Using r2SCAN in VASP, we computed the gap between filled and empty levels, defect formation energy, outward shift of the neighbours and maximum shift of a host atom of 9 point defects in crystals that contain tin. The table summarizes these results.

| crystal | crystal structure | defect | gap between filled and empty levels (eV) | defect formation energy (eV) | mean outward shift of neighbours (Å) | max. shift of a host atom (Å) |
|---|---|---|---|---|---|---|
| Si5Ge4Sn3 | P3m1 | Si-on-Ge antisite (site 2 of 4), cell of 36 atoms | 0.00 | 0.1 | 0.0 | 0.04 |
| Si5GeSn2 | Cmm2 | Sn-on-Ge antisite, cell of 32 atoms | 0.31 | 0.4 | 0.1 | 0.14 |
| GeSn2Te2Se | P3m1 | Ge-on-Sn antisite (next to 6 Te), cell of 24 atoms | 0.45 | 0.4 | −0.1 | 0.09 |
| MgSnN2 | R3m | N vacancy (next to 3 Mg and 1 Sn), cell of 27 atoms | 0.00 | 1.1 | 0.1 | 0.26 |
| Zr2Sn2Se3S5 | Cm | Se-on-Sn antisite (next to 4 S and 2 Se), cell of 24 atoms | 0.34 | 2.2 | −0.1 | 0.14 |
| PbSnS2 | Amm2 | S-on-Pb antisite, cell of 24 atoms | 0.13 | 2.8 | 0.1 | 0.18 |
| Cd2SnO4 | Pbam | O vacancy (5-fold site), cell of 27 atoms | 0.26 | 3.9 | 0.0 | 0.11 |
| Si4SnC5 | I-4 | C-on-Si antisite, cell of 40 atoms | 1.96 | 4.1 | −0.2 | 0.21 |
| Sn2SO3 | R-3m | S-on-Sn antisite (6-fold site), cell of 24 atoms | 2.16 | 4.3 | 0.0 | 0.52 |

Crystals with a larger maximum shift of a host atom tend to have a higher defect formation energy. The trend is not strict. An exception appears for the N vacancy in MgSnN2 and the O vacancy in Cd2SnO4. Their maximum shifts of a host atom are 0.26 Å and 0.11 Å, so the maximum shift of a host atom of the N vacancy in MgSnN2 is larger. Their defect formation energies are 1.1 eV and 3.9 eV, so the defect formation energy of the N vacancy in MgSnN2 is lower.

The 3 crystals that contain germanium have a mean maximum shift of a host atom of 0.09 Å. The remaining crystals average 0.24 Å. At 0.52 Å, the S-on-Sn antisite in Sn2SO3 shows the largest maximum shift of a host atom of the set. The Si-on-Ge antisite in Si5Ge4Sn3 shows the smallest, with 0.04 Å. The pure elements serve as the source and sink of atoms for each defect energy. All defects are neutral.